### Crystals of space group Imm2 compared by volume per atom, formation energy, maximum zone-centre phonon frequency without LO shift and minimum optical phonon frequency

The table lists the volume per atom, formation energy, maximum zone-centre phonon frequency without LO shift and minimum optical phonon frequency of 8 crystals of space group Imm2, calculated with SevenNet-0 in SevenNet.

```
crystal     volume per atom (Å³)  formation energy (eV/atom)  max. phonon at Γ, no LO shift (cm⁻¹)  min. optical phonon at Γ (cm⁻¹)
BaHfAl2O6                  11.18                      -2.974                                 753.5                             -184
Ti2Mo2CN                   12.68                      -0.788                                 569.9                              131
GaInCu2O4                  12.84                      -1.245                                 712.4                               33
BaCaTi2O6                  12.89                      -3.121                                 780.8                             -100
GaIn2N3                    14.58                      -0.103                                 557.6                              101
GaIn2P3                    24.43                      -0.272                                 349.4                               71
GaIn2As3                   27.61                      -0.261                                 212.8                               59
AlGa3InSb5                 31.37                      -0.140                                 294.7                               35
```

GaIn2N3 has the highest formation energy in the table (-0.103 eV/atom). The lowest formation energy is found for BaCaTi2O6 (-3.121 eV/atom). Crystals with a higher formation energy tend to have a lower maximum zone-centre phonon frequency without LO shift. The tendency does not hold for GaIn2N3 and GaIn2As3. The formation energy of GaIn2N3, -0.103 eV/atom, is higher than that of GaIn2As3, -0.261 eV/atom, but its maximum zone-centre phonon frequency without LO shift, 557.6 cm⁻¹, is higher than the 212.8 cm⁻¹ of GaIn2As3. The series GaIn2N3 -0.103 eV/atom, GaIn2P3 -0.272 eV/atom, GaIn2As3 -0.261 eV/atom, in which only one element changes down a group of the periodic table, shows no steady trend in formation energy.

A negative value in the phonon table is an imaginary frequency. It follows that the structure is not stable in the form considered. Calculations of this kind do not show whether all of these crystals can be made. Some of them exist only on paper.